For 15 crystals that contain copper, the density, net spin moment per atom and mean nearest-neighbour distance given below were computed with VASP at the PBEsol level. The mean atomic mass listed in the table is derived from the composition rather than from the calculations.

| crystal | density (g/cm³) | net moment per atom (μB) | mean atomic mass (u) | mean nearest-neighbour distance (Å) |
|---|---|---|---|---|
| Mn2Cu2BiAs (P4mm) | 8.9 | 1.3 | 86.81 | 2.589 |
| FeCoCuPd (Pmmm) | 9.8 | 1.2 | 71.19 | 2.519 |
| Fe2Co5Cu3 (P3m1) | 9.2 | 1.2 | 59.70 | 2.439 |
| MnFe2CuGe2 (P3m1) | 8.7 | 0.9 | 62.57 | 2.389 |
| CoCuPt2 (R3m) | 16.0 | 0.6 | 128.16 | 2.549 |
| YFeNi3Cu (P-6m2) | 7.9 | 0.5 | 64.06 | 2.469 |
| CoCuAgPd (P3m1) | 9.4 | 0.5 | 84.19 | 2.499 |
| TiCrCuS4 (Imma) | 4.1 | 0.4 | 41.66 | 2.268 |
| MgMnCu4Si2S8 (Pm) | 3.7 | 0.3 | 40.38 | 2.205 |
| CeCuSn (P6_3mc) | 8.1 | 0.3 | 107.46 | 2.785 |
| CoCu4 (C2/m) | 9.3 | 0.3 | 62.62 | 2.472 |
| NiCuCl4 (Cmmm) | 3.9 | 0.2 | 44.01 | 2.303 |
| Mg2Cu3O5 (I-4m2) | 4.6 | 0.1 | 31.92 | 1.943 |
| CdCu5O6 (Cm) | 6.3 | 0.1 | 43.84 | 1.939 |
| Mg5CuO6 (Cmmm) | 4.2 | 0.0 | 23.42 | 2.095 |

Of all entries, CeCuSn shows the largest mean nearest-neighbour distance, 2.785 Å, whereas the mean nearest-neighbour distance of CdCu5O6, 1.939 Å, is the smallest. In general, the mean nearest-neighbour distance is larger where the mean atomic mass is higher, although the relation is not strict. This tendency is not without exceptions. Although CdCu5O6 has the higher mean atomic mass (43.84 u against 40.38 u for MgMnCu4Si2S8), its mean nearest-neighbour distance of 1.939 Å is smaller than that of MgMnCu4Si2S8, 2.205 Å.